Listed below are 10 crystals of the NiAs type with their density, lattice parameter c, Fermi velocity and mean nearest-neighbour distance, all calculated in the unnamed plane-wave code with PBEsol.

| crystal | density (g/cm³) | c (Å) | mean Fermi velocity (×10⁵ m/s) | mean nearest-neighbour distance (Å) |
|---|---|---|---|---|
| MoN | 9.337 | 5.648 | 7.1 | 2.158 |
| CrP | 5.798 | 5.951 | 3.5 | 2.299 |
| VP | 5.285 | 6.252 | 2.4 | 2.369 |
| CrS | 5.219 | 5.498 | 3.1 | 2.374 |
| TiS | 4.651 | 6.407 | 2.8 | 2.448 |
| MnAs | 7.313 | 5.338 | 3.3 | 2.456 |
| LaH | 6.748 | 6.672 | 3.3 | 2.599 |
| TaSi | 11.126 | 7.986 | 5.5 | 2.645 |
| LuS | 8.996 | 6.789 | 4.5 | 2.686 |
| ThSi | 7.945 | 7.305 | 3.7 | 3.011 |

The highest density is found for TaSi and the lowest for TiS, with 11.126 g/cm³ and 4.651 g/cm³. The Fermi velocity and the density mostly rise together across the table. CrP runs against this: its Fermi velocity is higher than that of MnAs (3.5 ×10⁵ m/s against 3.3 ×10⁵ m/s), yet its density is lower (5.798 g/cm³ against 7.313 g/cm³).